A comparison of mean nearest-neighbour distance and surface energy across films that contain oxygen

The mean nearest-neighbour distance and surface energy of 9 films that contain oxygen are given in the table below. None of these values is measured: each was calculated with SevenNet-0+D3(BJ) in SevenNet 0.13.0.

```
crystal          crystal structure    film  mean nearest-neighbour distance (Å)  surface energy (J/m²)
NaRhO2(11-20)                 R-3m   7.8 Å                                2.105                  1.485
NbPO5(100)                  P4/nmm  16.1 Å                                1.613                  1.279
ScVO4(001)                  I4_1/a   5.3 Å                                1.807                  0.687
MgZr2O5(001)                  Cmcm   5.2 Å                                1.957                  1.714
KBrO3(11-20)                   R3m  14.8 Å                                1.909                  0.270
Sr2HfSnO6(100)                I4/m   5.8 Å                                2.095                  1.246
ZnGaTlO4(11-20)                R3m   6.8 Å                                1.972                  0.992
SiGeO4(110)                 C222_1  15.0 Å                                1.651                  1.175
Sc2TiSiO7(010)                  Cm   8.8 Å                                1.782                  1.468
```

The surface energy is highest for MgZr2O5(001), at 1.714 J/m², and lowest for KBrO3(11-20), at 0.270 J/m². No clear trend links the surface energy to the mean nearest-neighbour distance in this set of results.